The table lists the formation energy, density of states near the Fermi level, density and volume per atom of 15 crystals of space group P4/mmm. All values were calculated with PBEsol in VASP 6.6.1. Whether every crystal listed here can be made is not shown by these calculations. Some are known only on paper.

```
crystal      formation energy (eV/atom)  DOS within 0.2 eV of the Fermi level (states/eV per atom)  density (g/cm³)  volume per atom (Å³)
CoNi6Pt                          -0.025                                                        1.5            11.39                  11.0
ZnAl2GeO6                        -1.021                                                        0.2             4.60                  10.4
Sr2VFeO6                         -2.528                                                        0.3             5.70                  11.0
Ba2VMoO6                         -2.709                                                        0.3             6.93                  12.4
La6ZnAlC2                        -0.107                                                        1.1             5.87                  26.9
Ti4CuAg                          -0.101                                                        0.6             6.40                  15.7
Ti2ZnNi                          -0.268                                                        1.2             6.52                  14.0
Al2NiCu                          -0.465                                                        0.2             5.96                  12.3
Ti2Ta2NbIr5                      -0.690                                                        0.8            16.53                  15.2
Fe2CoRu                           0.126                                                        1.4             9.64                  11.7
Ti2NbRu3                         -0.571                                                        0.5             9.37                  14.5
NbAlC2                           -0.081                                                        0.2             5.76                  10.4
LaMg4Si3                         -0.337                                                        0.3             3.17                  21.0
ZnAl3Ni4                         -0.582                                                        0.5             6.77                  11.7
TiTaCo6                          -0.284                                                        1.1            10.76                  11.2
```

Of the crystals listed, 3 contain cobalt. These have a mean density of states near the Fermi level of 1.3 states/eV per atom, compared with 0.5 states/eV per atom for the remainder. Sorting by density of states near the Fermi level roughly sorts the crystals by density as well. Where the density of states near the Fermi level is higher, the density is usually higher. La6ZnAlC2 and Ba2VMoO6 run against this trend. La6ZnAlC2 has the higher density of states near the Fermi level (1.1 states/eV per atom against 0.3 states/eV per atom). Yet its density is lower, at 5.87 g/cm³ against 6.93 g/cm³.